Using VASP at the r2SCAN+D3(BJ) level, we computed the mean nearest-neighbour distance, effective electron mass and band gap of 10 crystals of space group R-3m. The table collects these results.

| crystal | mean nearest-neighbour distance (Å) | electron mass (mₑ) | band gap (eV) |
|---|---|---|---|
| Bi2Te2Se | 3.05 | 0.1 | 0.522 |
| Sb2S3 | 2.70 | 0.2 | 0.543 |
| InBi3Se6 | 2.84 | 0.2 | 0.785 |
| LiAuCl2 | 2.60 | 0.4 | 1.248 |
| GaS | 2.33 | 0.5 | 1.976 |
| Cd2I3Cl | 2.87 | 0.5 | 2.378 |
| ZnCN2 | 1.46 | 0.7 | 2.501 |
| RbLaO2 | 2.59 | 0.7 | 3.858 |
| KLaO2 | 2.55 | 0.8 | 4.239 |
| MgCl2 | 2.49 | 0.4 | 6.479 |

In most cases, the crystal with the larger effective electron mass also has the larger band gap. Compare ZnCN2 with MgCl2. Although ZnCN2 has the larger effective electron mass of the two (0.7 mₑ against 0.4 mₑ), its band gap of 2.501 eV is smaller than the 6.479 eV of MgCl2. No crystal in the table exceeds KLaO2 in effective electron mass (0.8 mₑ), and none falls below Bi2Te2Se (0.1 mₑ).